**Computed density and mean nearest-neighbour distance, crystals of two elements**

Below are calculated values of density and mean nearest-neighbour distance for 17 crystals of two elements. All calculations used PET-OMat-S+D3(BJ) in UPET 0.3.1.

```
crystal    structure  density (g/cm³)  mean nearest-neighbour distance (Å)
GeC3           P-6m2             3.54                                 1.69
LiC             Immm             1.42                                 1.71
V2O5            C2/c             4.16                                 1.74
SnO2            Pbcn             6.86                                 2.05
HfO2        I4_1/amd             8.34                                 2.06
AlN          WC type             3.92                                 2.06
ZrCl4           C2/c             2.82                                 2.40
AuBr        I4_1/amd             8.15                                 2.43
GaAs     zinc blende             5.23                                 2.46
NiBr2           R-3m             5.28                                 2.53
WSi2          P6_222            10.07                                 2.55
BaSe3           Cmcm             4.70                                 2.61
MgTe        wurtzite             3.82                                 2.78
CaSe       rock salt             3.90                                 2.94
Na3Sb          Fm-3m             3.19                                 3.18
SrSe       CsCl type             5.17                                 3.26
CsI        CsCl type             4.53                                 3.96
```

CsI has the largest mean nearest-neighbour distance in the table, 3.96 Å, and GeC3 the smallest, 1.69 Å. The data give no clear link between the density and the mean nearest-neighbour distance.